**Calculated values: band gap, density and volume per atom of crystals that contain phosphorus**

Calculation setup: SCAN, code VASP 6.6.1. The table gives band gap, density and volume per atom for 9 crystals that contain phosphorus. Mean atomic mass is fixed by composition and is listed for reference, not as a result.

```
crystal        structure  band gap (eV)  density (g/cm³)  volume per atom (Å³)  mean atomic mass (u)
B2PN               P-4m2          0.722            3.193                   8.7                 16.65
Ga5InAs3P3            Cm          0.961            4.848                  22.3                 65.09
AlGa2In2P5           R3m          1.254            4.094                  22.3                 55.09
AlInP2              P3m1          1.752            3.707                  22.8                 50.94
AlGa2In3P6          P31m          1.351            4.221                  22.8                 58.06
Zn2PbBiP            P4mm          0.000            7.601                  25.2                115.58
Al2GaIn5Sb2P6         Pm          0.000            4.588                  25.5                 70.45
In4SbP3             Amm2          0.000            5.053                  27.7                 84.25
Cs2PbPBr            Cmmm          0.000            4.497                  43.1                116.78
```

Density ranges from 3.193 g/cm³ for B2PN to 7.601 g/cm³ for Zn2PbBiP. In most cases, the crystal with the higher density also has the higher mean atomic mass. Ga5InAs3P3 and Cs2PbPBr do not fit the tendency. The density of Ga5InAs3P3 is higher (4.848 g/cm³ against 4.497 g/cm³), while its mean atomic mass is lower (65.09 u against 116.78 u). Although the atoms of Cs2PbPBr are heavier than those of Ga5InAs3P3, they occupy more space (43.1 Å³ per atom against 22.3 Å³). Since density is mean atomic mass divided by volume per atom, the larger volume gives Cs2PbPBr the lower density.